**Mean nearest-neighbour distance, longitudinal speed of sound and elastic constant C12 of crystals of three elements**

The table below lists the mean nearest-neighbour distance, longitudinal speed of sound and elastic constant C12 of 14 crystals of three elements, calculated with PBE in VASP 6.6.1.

```json
[
  {"crystal": "Rb3BrCl2", "structure": "P-3m1", "mean nearest-neighbour distance (Å)": 3.47, "longitudinal speed of sound (km/s)": 2.75, "C12 (GPa)": 9},
  {"crystal": "Cs2SnI6", "structure": "Fm-3m", "mean nearest-neighbour distance (Å)": 3.21, "longitudinal speed of sound (km/s)": 1.63, "C12 (GPa)": 5},
  {"crystal": "Sn3TeSe2", "structure": "P-3m1", "mean nearest-neighbour distance (Å)": 3.06, "longitudinal speed of sound (km/s)": 3.71, "C12 (GPa)": 22},
  {"crystal": "LiIn2Rh", "structure": "Heusler", "mean nearest-neighbour distance (Å)": 2.83, "longitudinal speed of sound (km/s)": 4.15, "C12 (GPa)": 79},
  {"crystal": "Cd2TeSe", "structure": "P-4m2", "mean nearest-neighbour distance (Å)": 2.75, "longitudinal speed of sound (km/s)": 3.28, "C12 (GPa)": 23},
  {"crystal": "CdHg2Se3", "structure": "P3m1", "mean nearest-neighbour distance (Å)": 2.70, "longitudinal speed of sound (km/s)": 3.02, "C12 (GPa)": 34},
  {"crystal": "ZnHg3Se4", "structure": "P-43m", "mean nearest-neighbour distance (Å)": 2.58, "longitudinal speed of sound (km/s)": 3.08, "C12 (GPa)": 40},
  {"crystal": "VRuSi", "structure": "half-Heusler", "mean nearest-neighbour distance (Å)": 2.47, "longitudinal speed of sound (km/s)": 6.02, "C12 (GPa)": 166},
  {"crystal": "SrHgN", "structure": "P4_2/mmc", "mean nearest-neighbour distance (Å)": 2.39, "longitudinal speed of sound (km/s)": 3.22, "C12 (GPa)": 63},
  {"crystal": "Ta6CN2", "structure": "P312", "mean nearest-neighbour distance (Å)": 2.17, "longitudinal speed of sound (km/s)": 5.62, "C12 (GPa)": 173},
  {"crystal": "MgZn4O5", "structure": "R-3m", "mean nearest-neighbour distance (Å)": 2.15, "longitudinal speed of sound (km/s)": 6.48, "C12 (GPa)": 115},
  {"crystal": "VWN2", "structure": "P-6m2", "mean nearest-neighbour distance (Å)": 2.13, "longitudinal speed of sound (km/s)": 7.54, "C12 (GPa)": 175},
  {"crystal": "Mg3ZnO4", "structure": "P3m1", "mean nearest-neighbour distance (Å)": 1.99, "longitudinal speed of sound (km/s)": 7.29, "C12 (GPa)": 100},
  {"crystal": "HfGeO4", "structure": "P-42_1m", "mean nearest-neighbour distance (Å)": 1.95, "longitudinal speed of sound (km/s)": 6.70, "C12 (GPa)": 159}
]
```

Crystals with a higher elastic constant C12 mostly have a higher longitudinal speed of sound as well. Compare Ta6CN2 and Mg3ZnO4: the elastic constant C12 is higher for Ta6CN2 (173 GPa, against 100 GPa), but the longitudinal speed of sound is lower (5.62 km/s, against 7.29 km/s). VWN2 has the highest elastic constant C12 in the table, 175 GPa, and Cs2SnI6 the lowest, 5 GPa.